The table lists 11 films with (110) faces that contain indium with their surface energy and work function. All values come from PBEsol calculations run in VASP.

```
crystal         crystal structure    film  surface energy (J/m²)  work function (eV)
In(110)                       bcc  13.1 Å                    0.5               3.874
InBi(110)             zinc blende  14.2 Å                    0.3               4.119
In4CuAg(110)                 Cmme   9.4 Å                    0.6               4.158
Sc2GaInN4(110)             P4/mmm   6.7 Å                    1.0               4.163
MgZrInRu(110)                P4mm   9.3 Å                    1.5               4.166
In2Pt(110)           antifluorite   9.0 Å                    1.0               4.429
InAu(110)                  P4/mmm   7.8 Å                    0.5               4.437
InSb(110)                    Cmcm  13.0 Å                    0.6               4.478
InN(110)                rock salt  16.5 Å                    1.7               4.495
In2CoNi(110)               P4/mmm   6.6 Å                    1.2               4.586
MnInNi2(110)              Heusler   6.3 Å                    1.6               4.654
```

MnInNi2(110) has the largest work function here, 4.654 eV. In(110) has the smallest, 3.874 eV. The surface energy and the work function tend to move together. A higher surface energy usually comes with a larger work function. There can be exceptions. Not every pair follows this. For Sc2GaInN4(110), the surface energy is 1.0 J/m², above the 0.5 J/m² of InAu(110). But the work function of Sc2GaInN4(110) is 4.163 eV, which is smaller than the 4.437 eV of InAu(110).